The table lists elastic constant C11, mean nearest-neighbour distance and minimum optical phonon frequency for 7 crystals of three elements, all calculated at the rev-vdW-DF2 level with CP2K.

| crystal | structure | C11 (GPa) | mean nearest-neighbour distance (Å) | min. optical phonon at Γ (cm⁻¹) |
|---|---|---|---|---|
| BiSbSe3 | R3m | 85 | 2.913 | 47.4 |
| Cd2Bi2Se5 | P-3m1 | 86 | 2.878 | 28.7 |
| Ge2SeS | R-3m | 117 | 2.776 | -107.6 |
| Li2AlAg | F-43m | 66 | 2.728 | 170.1 |
| Al2TeSe | R3m | 82 | 2.574 | 56.2 |
| Si3Ge5Pb2 | I-4m2 | 98 | 2.528 | 29.1 |
| LiGaS2 | I-42d | 63 | 2.337 | 100.2 |

Of all entries, Ge2SeS has the highest elastic constant C11 (117 GPa) and LiGaS2 the lowest (63 GPa). A higher minimum optical phonon frequency tends to come with a lower elastic constant C11 in this set. Compare Li2AlAg with LiGaS2. The minimum optical phonon frequency of Li2AlAg is 170.1 cm⁻¹, that of LiGaS2 100.2 cm⁻¹, and yet the elastic constant C11 of Li2AlAg (66 GPa) is higher than that of LiGaS2 (63 GPa). Reading the phonon frequencies, a minus sign marks an imaginary mode, and an imaginary mode means the structure is unstable in this form.